## Results of a calculation of Debye temperature, formation energy, longitudinal speed of sound and shear modulus for crystals of space group Pm-3m that contain fluorine

Collected here are the Debye temperature, formation energy, longitudinal speed of sound and shear modulus of 9 crystals of space group Pm-3m that contain fluorine. None of the values is taken from experiment, since each was obtained in a PBE calculation with Quantum ESPRESSO.

| crystal | elastic Debye temperature (K) | formation energy (eV/atom) | longitudinal speed of sound (km/s) | shear modulus (GPa) |
|---|---|---|---|---|
| Na4Br3F | 235.61 | −1.7995 | 3.620 | 12.7 |
| K4IF3 | 216.99 | −2.1738 | 3.554 | 9.8 |
| Cd3PbF8 | 249.92 | −2.2122 | 4.187 | 21.7 |
| CsLi3F4 | 308.27 | −2.3008 | 4.444 | 15.9 |
| CdPb3F8 | 224.97 | −2.3212 | 3.724 | 21.5 |
| CsNa3F4 | 284.28 | −2.4612 | 4.127 | 15.9 |
| CsK3F4 | 250.05 | −2.6564 | 3.841 | 13.6 |
| Sr3CdF8 | 318.12 | −3.4824 | 4.809 | 26.3 |
| BaSr3F8 | 330.35 | −3.9114 | 4.808 | 29.0 |

On the whole, the formation energy is lower where the Debye temperature is higher, even if not every pair of crystals follows this pattern. Not all crystals follow the trend, as Cd3PbF8 and CdPb3F8 show. The Debye temperature is higher for Cd3PbF8 (249.92 K versus 224.97 K), but the formation energy of Cd3PbF8, −2.2122 eV/atom, is higher than that of CdPb3F8, −2.3212 eV/atom. In the results for CsLi3F4 and CsK3F4, the expected ordering is broken once more, as the formation energy of CsLi3F4, −2.3008 eV/atom, is higher than the −2.6564 eV/atom of CsK3F4, even though CsLi3F4 has the higher Debye temperature, with 308.27 K compared with 250.05 K.